We calculated the volume per atom and density of 7 crystals of space group Cm that contain sulfur using HSE06 as implemented in the unnamed plane-wave code. The table below collects the values. The mean atomic mass in the table was not a result of the calculations. It followed directly from the chemical formula.

| crystal | volume per atom (Å³) | density (g/cm³) | mean atomic mass (u) |
|---|---|---|---|
| CdAu2PbTeS3 | 27.0 | 7.21 | 117.2 |
| Pb4Se5S3 | 28.4 | 6.43 | 110.0 |
| Pb4Se3S5 | 27.5 | 6.16 | 102.2 |
| CdCu2PbTeS3 | 24.2 | 5.75 | 83.8 |
| CdAg2PbTeS3 | 27.5 | 5.72 | 94.9 |
| MgHgS2 | 24.2 | 4.95 | 72.3 |
| GaCdCuS3 | 21.0 | 4.51 | 57.0 |

Among these crystals, Pb4Se5S3 had the largest volume per atom, at 28.4 Å³, and GaCdCuS3 the smallest, at 21.0 Å³. Where the mean atomic mass was higher, the volume per atom was usually larger too. Not every pair followed this tendency. CdAu2PbTeS3 had the higher mean atomic mass (117.2 u against 102.2 u for Pb4Se3S5), yet its volume per atom was smaller: 27.0 Å³ against 27.5 Å³. Down the group, the volume per atom followed no single direction, as the series CdCu2PbTeS3 24.2 Å³, CdAg2PbTeS3 27.5 Å³, CdAu2PbTeS3 27.0 Å³ shows.